Calculated formation energy, density and lattice parameter a for crystals of space group P2/m that contain tellurium

For 16 crystals of space group P2/m that contain tellurium, the formation energy, density and lattice parameter a were calculated with rev-vdW-DF2 using VASP, and the results are given below. The mean atomic mass followed from the formula and was not part of the calculated results.

| crystal | formation energy (eV/atom) | density (g/cm³) | mean atomic mass (u) | a (Å) |
|---|---|---|---|---|
| Zr2TeSeS2 | -1.406 | 4.957 | 75.5 | 6.48 |
| HfTiTe4 | -0.760 | 7.246 | 122.8 | 6.59 |
| BiSbTe2Se | -0.239 | 6.866 | 133.0 | 7.42 |
| BiSbTeSe2 | -0.251 | 6.853 | 123.3 | 7.29 |
| PdPtTe4 | -0.353 | 9.015 | 135.3 | 5.20 |
| TiSnTe4 | -0.385 | 6.277 | 112.8 | 6.30 |
| NbPtTe2Se2 | -0.355 | 7.698 | 116.9 | 6.09 |
| PtSnTe4 | -0.256 | 8.189 | 137.4 | 5.47 |
| TaRuTe4 | -0.186 | 8.371 | 132.1 | 6.13 |
| HfNbTe2Se2 | -0.806 | 7.404 | 114.1 | 6.36 |
| GeSn3Te8 | -0.095 | 6.603 | 120.8 | 7.45 |
| HfPdTe4 | -0.469 | 7.928 | 132.6 | 6.17 |
| Hf2TeSeS2 | -1.386 | 6.900 | 104.6 | 6.42 |
| HfPtTe4 | -0.478 | 8.634 | 147.3 | 6.31 |
| TiMoTe4 | -0.382 | 7.097 | 109.0 | 6.32 |
| HfSnTe2S2 | -0.698 | 6.273 | 102.8 | 6.40 |

GeSn3Te8 had the largest lattice parameter a in the table (7.45 Å), and PdPtTe4 had the smallest lattice parameter a (5.20 Å). Crystals with a larger lattice parameter a mostly had a lower density. HfTiTe4 was an exception when compared with TiSnTe4. Its lattice parameter a was larger, 6.59 Å against 6.30 Å, and yet its density was higher, 7.246 g/cm³ against 6.277 g/cm³. BiSbTe2Se and HfSnTe2S2 formed a further exception: BiSbTe2Se had the larger lattice parameter a of the two (7.42 Å against 6.40 Å), yet its density of 6.866 g/cm³ was higher than the 6.273 g/cm³ of HfSnTe2S2. A similar lattice parameter a did not mean a similar density: TiSnTe4 and HfPtTe4 had 6.30 Å and 6.31 Å, yet 6.277 g/cm³ and 8.634 g/cm³.